**Volume per atom and minimum direct gap for a set of crystals that contain oxygen**

Calculated volume per atom and minimum direct gap are given for 8 crystals that contain oxygen. The calculations used rSCAN and were run in VASP. The column of mean atomic mass is included for reference and is determined by composition alone.

\begin{tabular}{lrrr}
\hline
crystal & volume per atom (Å³) & minimum direct gap (eV) & mean atomic mass (u) \\
\hline
CaCO3 (R-3c) & 12.183 & 5.82 & 20.0 \\
Si3GeO8 (Cmmm) & 8.157 & 4.75 & 23.7 \\
TiSiO4 (I-4) & 20.465 & 4.69 & 23.3 \\
MgO (zinc blende) & 11.767 & 4.36 & 20.2 \\
GeSnO3 (cubic perovskite) & 12.901 & 2.73 & 47.9 \\
Ba2GeSnO6 (P4/mmm) & 13.057 & 1.08 & 56.2 \\
Cu2O (Pn-3m) & 12.823 & 0.77 & 47.7 \\
Ag2O (Pn-3m) & 17.868 & 0.24 & 77.2 \\
\hline
\end{tabular}

In this table the minimum direct gap is largest for CaCO3 and smallest for Ag2O, with values of 5.82 eV and 0.24 eV. The minimum direct gap and the mean atomic mass broadly move in opposite directions: a larger minimum direct gap usually comes with a lower mean atomic mass. The tendency does not hold for Si3GeO8 compared with MgO. With a larger minimum direct gap (4.75 eV, against 4.36 eV for MgO), Si3GeO8 has a higher mean atomic mass, 23.7 u against 20.2 u.